The table lists the bulk modulus, Young's modulus and elastic constant C13 of 13 crystals that contain aluminium, all calculated with PBEsol in Quantum ESPRESSO 7.5.

```
crystal,structure,bulk modulus (GPa),Young's modulus (GPa),C13 (GPa)
Al4Sb3As,R3m,57.02,78.45,31.1
InAlN2,P-4m2,166.75,203.88,136.9
AlCu,WC type,125.01,140.91,83.7
AlGa2SbAs2,I-4m2,63.81,93.04,46.6
Al2TeC,I-42d,94.33,133.79,77.7
AlIn3P4,P3m1,71.08,88.32,38.9
AlPS4,I-4,24.27,40.04,23.1
AlInHgSe4,I-4,32.93,42.24,28.6
Al2InAs2N,I-4m2,85.56,92.72,66.6
AlAuS2,R-3m,86.23,81.77,55.5
Al4SeC2S,I-4,111.22,160.45,86.8
Al2BAsP2,I-4m2,97.55,135.87,68.3
Sc2AlGaN4,P3m1,164.00,167.21,123.9
```

The Young's modulus and the elastic constant C13 largely go together: a higher Young's modulus usually comes with a higher elastic constant C13. One exception is AlGa2SbAs2, which has a higher Young's modulus than Al2InAs2N (93.04 GPa against 92.72 GPa) but a lower elastic constant C13 (46.6 GPa against 66.6 GPa). The Young's modulus ranges from 40.04 GPa for AlPS4 up to 203.88 GPa for InAlN2. If we separate the 3 crystals that contain nitrogen from the rest, their mean Young's modulus is 154.60 GPa, compared with 99.49 GPa for the rest.